Covered here: 10 crystals that contain carbon, each with its volume per atom, density of states near the Fermi level and density as calculated by r2SCAN in GPAW.

| crystal | volume per atom (Å³) | DOS within 0.2 eV of the Fermi level (states/eV per atom) | density (g/cm³) |
|---|---|---|---|
| TaNb2C3 (Cm) | 11.6 | 0.8 | 9.648 |
| NbMoC2 (Pmm2) | 10.9 | 0.6 | 8.094 |
| Nb2Cr2CN (P4mm) | 11.3 | 0.4 | 7.735 |
| Ta2VC3 (I4/mmm) | 10.6 | 0.4 | 11.759 |
| NbSi3C4 (P3m1) | 11.3 | 0.3 | 4.133 |
| Sc3NiC4 (Immm) | 11.1 | 0.2 | 4.510 |
| Si3C (R3m) | 14.7 | 0.2 | 2.716 |
| Si3Ge3SnC (Pm) | 19.9 | 0.1 | 4.508 |
| Si3Ge4C (P3m1) | 19.0 | 0.1 | 4.226 |
| SiGe2C (P-4m2) | 16.4 | 0.0 | 4.678 |

At 19.9 Å³, the volume per atom of Si3Ge3SnC is the largest listed. Ta2VC3 sits at the other end with 10.6 Å³. Density of states near the Fermi level and volume per atom tend to move in opposite directions here: where the density of states near the Fermi level is higher, the volume per atom is usually smaller. Consider TaNb2C3 and Sc3NiC4. Although the density of states near the Fermi level of TaNb2C3 is higher (0.8 states/eV per atom against 0.2 states/eV per atom), its volume per atom is larger: 11.6 Å³ against 11.1 Å³. Splitting the table, the 3 crystals that contain germanium average 18.4 Å³ in volume per atom, while the others average 11.6 Å³.